UPET 0.3.1 was used with PET-MAD-S 1.6 to calculate formation energy and mean nearest-neighbour distance. The calculations cover 10 crystals of space group Cm. The table below gives the results. Unlike the other values, the mean atomic mass requires no calculation. The formula determines it.

```
crystal      formation energy (eV/atom)  mean nearest-neighbour distance (Å)  mean atomic mass (u)
ZnCdSn3Se5                        -0.48                               2.7142                 92.88
ZnCd4Hg3Se8                       -0.58                               2.5955                109.28
Nb2AsP                            -0.95                               2.5560                 72.93
Nb3AsP2                           -1.00                               2.5476                 69.26
TaNb2P3                           -1.08                               2.5359                 76.61
Si3Sn2                             0.14                               2.4683                 64.33
LiPSe2                            -0.55                               2.3523                 48.96
Al8Ge3C3                           0.07                               2.1497                 33.56
VWN                               -0.63                               2.0042                 82.93
AlB2N3                            -1.07                               1.5365                 15.10
```

In this table, a higher mean atomic mass tends to go with a larger mean nearest-neighbour distance. The tendency has exceptions. Compare VWN with Nb3AsP2. The mean atomic mass is 82.93 u for VWN and 69.26 u for Nb3AsP2, so it is higher for VWN. The mean nearest-neighbour distance is 2.0042 Å for VWN and 2.5476 Å for Nb3AsP2, which is smaller for VWN. The mean nearest-neighbour distance is largest for ZnCdSn3Se5 (2.7142 Å) and smallest for AlB2N3 (1.5365 Å).